PET-OMat-S calculations in UPET 0.3.1 give the substitution energy and distance to the site's neighbours of the 11 gallium-doped crystals listed here.

```
crystal,crystal structure,defect,substitution energy (eV),mean distance to neighbours (Å)
SnSb,rock salt,"Ga-doped, cell of 32 atoms",0.49,3.03
CdSiP2,I-42d,"Ga-doped, cell of 32 atoms",0.02,2.36
YScIn2N4,R-3m,"Ga-doped, cell of 32 atoms",4.33,2.27
InAlN2,P3m1,"Ga-doped, cell of 36 atoms",1.69,2.04
Zn2GeSnO6,R3,"Ga-doped, cell of 40 atoms",0.52,2.02
SiGe6C,P3m1,"Ga-doped, cell of 32 atoms",0.33,2.41
MgZnTe2,R3m,"Ga-doped, cell of 32 atoms",0.77,2.79
SiGeSnN4,Imma,"Ga-doped, cell of 28 atoms",0.86,2.08
CdI2,–,"Ga-doped, sheet, cell of 36 atoms",0.97,3.05
Cu2ZnSnS4,I-4,"Ga-doped, cell of 32 atoms",-0.79,2.32
Zr2Ti2Si3Ge,Pm,"Ga-doped, cell of 32 atoms",0.30,2.74
```

Here the substitution energy says little about the distance to the site's neighbours. The mean substitution energy is 2.29 eV among the 3 crystals that contain nitrogen and 0.33 eV among the rest. At 4.33 eV, the substitution energy of Ga-doped YScIn2N4 is the highest in the table. At -0.79 eV, that of Ga-doped Cu2ZnSnS4 is the lowest.